Zinc vacancies: maximum shift of a host atom, defect formation energy and outward shift of the neighbours

Below are PBEsol results for 13 zinc vacancies. The calculations were run in VASP and give the maximum shift of a host atom, defect formation energy and outward shift of the neighbours of each crystal.

```
crystal      crystal structure                                                                  defect  max. shift of a host atom (Å)  defect formation energy (eV)  mean outward shift of neighbours (Å)
ZnGeAsP                    R3m                                            Zn vacancy, cell of 27 atoms                          0.247                         2.464                                -0.234
Zn6Se5S                     Cm                              Zn vacancy (site 4 of 6), cell of 23 atoms                          0.140                         3.188                                -0.134
Zn2AgAu                Heusler                                            Zn vacancy, cell of 31 atoms                          0.172                         0.736                                -0.084
ZnS                        R3m                              Zn vacancy (site 1 of 5), cell of 29 atoms                          0.090                         2.436                                -0.079
HfZn2              cubic Laves                                            Zn vacancy, cell of 23 atoms                          0.076                         1.523                                -0.072
MgZnSe2                    R3m                                            Zn vacancy, cell of 27 atoms                          0.242                         3.742                                -0.044
MgZn2S3                   P3m1                              Zn vacancy (site 2 of 2), cell of 23 atoms                          0.133                         4.322                                -0.020
MgZn3S4                   P3m1                              Zn vacancy (site 1 of 3), cell of 31 atoms                          0.055                         4.249                                -0.013
Mg3Zn5Se4S4                 Pm                              Zn vacancy (site 4 of 5), cell of 31 atoms                          0.106                         3.876                                -0.008
TiZn3               Cu3Au type                                            Zn vacancy, cell of 31 atoms                          0.045                         1.577                                -0.007
MgZnO2                    P3m1  Zn vacancy, −4.5% biaxial strain in the (0001) plane, cell of 35 atoms                          0.369                         5.819                                 0.179
MgZn5O6                     R3                              Zn vacancy (site 1 of 3), cell of 23 atoms                          0.218                         5.742                                 0.205
Zn5CdO6                     R3                              Zn vacancy (site 3 of 3), cell of 23 atoms                          0.504                         5.490                                 0.247
```

Sorting by outward shift of the neighbours roughly sorts the crystals by defect formation energy as well. Where the outward shift of the neighbours is larger, the defect formation energy is usually higher. Compare the Zn vacancy in TiZn3 with the Zn vacancy in MgZnSe2. The outward shift of the neighbours is -0.007 Å for the Zn vacancy in TiZn3 and -0.044 Å for the Zn vacancy in MgZnSe2. The defect formation energy, however, is 1.577 eV for the Zn vacancy in TiZn3 and 3.742 eV for the Zn vacancy in MgZnSe2, so that of the Zn vacancy in TiZn3 is lower. The defect energies refer to neutral defects. Atoms are taken from or given to the pure elements.